### Crystals of space group P-3m1 that contain nitrogen and their volume per atom and formation energy

Below, the table shows the volume per atom and formation energy of 10 crystals of space group P-3m1 that contain nitrogen, as we calculate them with PBE in Quantum ESPRESSO.

| crystal | volume per atom (Å³) | formation energy (eV/atom) |
|---|---|---|
| NbRu2N3 | 10.07 | 0.0848 |
| Nb2RuN3 | 10.44 | -0.4497 |
| WMo5N6 | 10.07 | -0.3837 |
| Hf2MoN3 | 11.21 | -1.1915 |
| Zr2MoN3 | 11.44 | -1.1993 |
| TaNb2N3 | 10.82 | -0.9541 |
| Al2InN3 | 9.95 | -0.5670 |
| Ti2MoN3 | 9.74 | -1.2130 |
| V4Ga2PN | 13.28 | -0.5273 |
| HfTa2N3 | 11.05 | -1.1543 |

V4Ga2PN has the largest volume per atom in the table (13.28 Å³), and Ti2MoN3 has the smallest volume per atom (9.74 Å³). We find no clear connection between the volume per atom and the formation energy of these crystals. Here only one element changes, each time to the one below it in the same group, and the volume per atom goes up at some steps and down at others (Ti2MoN3 9.74 Å³, Zr2MoN3 11.44 Å³, Hf2MoN3 11.21 Å³). PBE usually gives volumes slightly larger than measured, and so densities slightly too low.